# C-axis Drude plasma energy, net spin moment per atom and volume per atom, crystals that contain cobalt

Calculated with PBE in VASP: c-axis Drude plasma energy, net spin moment per atom and volume per atom for 14 crystals that contain cobalt.

```
crystal	structure	c-axis Drude plasma energy (eV)	net moment per atom (μB)	volume per atom (Å³)
FeCo2Ni	P4/mmm	6.4	1.628	11.1
Co2NiRh	P3m1	4.6	1.200	11.9
Co2PdPt	I4/mmm	6.1	1.127	13.4
AlCo2Cu	P3m1	5.1	0.753	12.1
Co2Cu2Ag	R3m	6.1	0.669	12.9
AlCoNi	P3m1	4.4	0.458	11.8
CoPdGe	P3m1	4.2	0.355	14.1
TlCo2S2	I4/mmm	1.8	0.353	18.2
CaCo2P2	I4/mmm	4.5	0.235	14.2
CoNiRu2	P-6m2	4.3	0.207	12.4
TiAl2Co	R-3m	4.1	0.206	14.6
LaCo2P2	I4/mmm	4.0	0.191	16.0
Ti2AlCo	P4/mmm	3.6	0.140	14.7
Al3Co	R-3m	5.6	0.140	14.4
```

- FeCo2Ni has the highest c-axis Drude plasma energy at 6.4 eV. TlCo2S2 has the lowest c-axis Drude plasma energy at 1.8 eV.
- Crystals with a higher c-axis Drude plasma energy mostly have a smaller volume per atom, with some exceptions.
- Co2PdPt and AlCoNi go against this: Co2PdPt has the higher c-axis Drude plasma energy (6.1 eV against 4.4 eV) but the larger volume per atom (13.4 Å³ against 11.8 Å³).